### Boron-doped crystals: substitution energy, change in volume per atom, distance to the site's neighbours and maximum gap near the Fermi level

Calculations with r2SCAN, performed in VASP, yield the substitution energy, change in volume per atom, distance to the site's neighbours and maximum gap near the Fermi level of the 11 boron-doped crystals listed below.

| crystal | crystal structure | defect | substitution energy (eV) | change in volume (%) | mean distance to neighbours (Å) | max. gap near the Fermi level (eV) |
|---|---|---|---|---|---|---|
| NaBeAs | P6_3/mmc | B-doped, cell of 24 atoms | 2.042 | -1.38 | 2.112 | 0.56 |
| SiGe5 | P3m1 | B-doped, cell of 36 atoms | 0.953 | -2.29 | 2.150 | 0.25 |
| Ge2SiN4 | R3m | B-doped, cell of 28 atoms | 4.030 | -1.90 | 1.731 | 2.59 |
| SiGe2 | Pm | B-doped, cell of 24 atoms | 0.832 | -3.38 | 2.115 | 0.55 |
| MgSiN2 | Pna2_1 | B-doped, cell of 32 atoms | 3.946 | -1.91 | 1.612 | 4.37 |
| Si2SnN4 | P2_1/m | B-doped, cell of 28 atoms | 3.400 | -2.14 | 1.629 | 2.33 |
| MnGeO3 | R-3 | B-doped, cell of 40 atoms | 0.012 | -1.92 | 2.132 | 1.94 |
| C | diamond | B-doped, cell of 32 atoms | 1.122 | 0.98 | 1.590 | 4.17 |
| SiC | zinc blende | B-doped, cell of 32 atoms | 2.610 | -1.98 | 1.754 | 1.71 |
| Si3GeO8 | Cmmm | B-doped, cell of 24 atoms | 6.204 | 0.98 | 1.892 | 4.49 |
| Si4SnC5 | P3m1 | B-doped, cell of 40 atoms | 2.649 | -1.68 | 1.813 | 1.47 |

The distance to the site's neighbours ranges from 1.590 Å for B-doped C to 2.150 Å for B-doped SiGe5. The maximum gap near the Fermi level and the distance to the site's neighbours tend to move in opposite directions across the table. An exception is B-doped Si3GeO8 compared with B-doped Si2SnN4. Although B-doped Si3GeO8 has the larger maximum gap near the Fermi level, 4.49 eV against 2.33 eV, its distance to the site's neighbours of 1.892 Å is larger than the 1.629 Å of B-doped Si2SnN4. A mean distance to the site's neighbours of 1.657 Å is found for the 3 crystals that contain nitrogen, and one of 1.945 Å for the rest.

Each defect is neutral, and its energy is computed for atoms exchanged with the pure elements.